# Calculated maximum gap near the Fermi level and maximum atomic spin moment for silicon vacancies

The maximum gap near the Fermi level and maximum atomic spin moment in the following table were computed in VASP 6.6.1 with PBEsol, for 10 silicon vacancies. These values were computed on structures that had already been relaxed with PBE.

| crystal | crystal structure | defect | max. gap near the Fermi level (eV) | max. spin moment of an atom (μB) |
|---|---|---|---|---|
| SiO2 | P4_12_12 | Si vacancy, cell of 23 atoms | 3.832 | 0.76 |
| ZrHfSi2O8 | I-4m2 | Si vacancy (site 1 of 2), cell of 35 atoms | 3.702 | 0.70 |
| Si3N4 | I-43d | Si vacancy, cell of 27 atoms | 3.240 | 0.44 |
| TiSiO4 | P-6m2 | Si vacancy, cell of 35 atoms | 3.072 | 0.81 |
| Si2GeN4 | I-42d | Si vacancy, cell of 27 atoms | 2.331 | 0.47 |
| SiGeO4 | C222_1 | Si vacancy, cell of 23 atoms | 2.175 | 0.80 |
| Si3Ge3N8 | R3 | Si vacancy, cell of 27 atoms | 1.753 | 0.49 |
| Si4GeSnN8 | Pm | Si vacancy (site 1 of 4), cell of 27 atoms | 1.742 | 0.58 |
| In2Si2O7 | C2/m | Si vacancy, cell of 32 atoms | 1.382 | 0.85 |
| Mg2SiSnN4 | I-4 | Si vacancy, cell of 39 atoms | 0.956 | 0.54 |

I don't see a clear connection between the maximum atomic spin moment and the maximum gap near the Fermi level in these results. The Si vacancy in In2Si2O7 has the largest maximum atomic spin moment in the table, 0.85 μB, and the Si vacancy in Si3N4 the smallest, 0.44 μB.